Crystals of four elements compared by bulk modulus, maximum zone-centre phonon frequency without LO shift and Young's modulus

For 14 crystals of four elements, the bulk modulus, maximum zone-centre phonon frequency without LO shift and Young's modulus were calculated in MACE at the MACE-MPA-0+D3(BJ) level and are listed below.

```
crystal     structure  bulk modulus (GPa)  max. phonon at Γ, no LO shift (cm⁻¹)  Young's modulus (GPa)
Y2Sc2InN5        I4mm              179.87                                 626.7                 310.75
YSc2In3N6        C2/m              186.02                                 513.7                 289.19
YScInN3          P3m1              174.00                                 562.9                 264.42
Li3AlGa2O6       C2/m              156.26                                 613.8                 247.73
ZrHfGe2O8        Cmm2              192.61                                 785.1                 247.27
TaNbAl2O8          P2              196.32                                 812.1                 231.92
ScZn2Al3O8         Cm              190.45                                 717.4                 195.53
KScSn2O6         Amm2              125.93                                 761.6                 164.64
ZnIn6SiN8          Pm              115.70                                 768.1                 125.93
Zn3BeCd4S8         Pm               66.37                                 507.0                  59.64
ZrSn2Se3S3         Cm               29.82                                 303.3                  45.38
GeSnBi4Te8         Cm               40.26                                 170.8                  43.59
Sb2SeSI2       Pmc2_1               21.69                                 285.3                  26.75
Cs2BaPbCl6     P4/mmm               21.08                                 258.7                  23.19
```

By and large, maximum zone-centre phonon frequency without LO shift increases along with bulk modulus across these crystals. Against the tendency, YSc2In3N6 shows a higher bulk modulus than ZnIn6SiN8 (186.02 GPa vs. 115.70 GPa), while its maximum zone-centre phonon frequency without LO shift is lower (513.7 cm⁻¹ vs. 768.1 cm⁻¹). Of the crystals in the table, 5 contain oxygen. Their mean maximum zone-centre phonon frequency without LO shift is 738.0 cm⁻¹, compared with 444.1 cm⁻¹ for the remainder.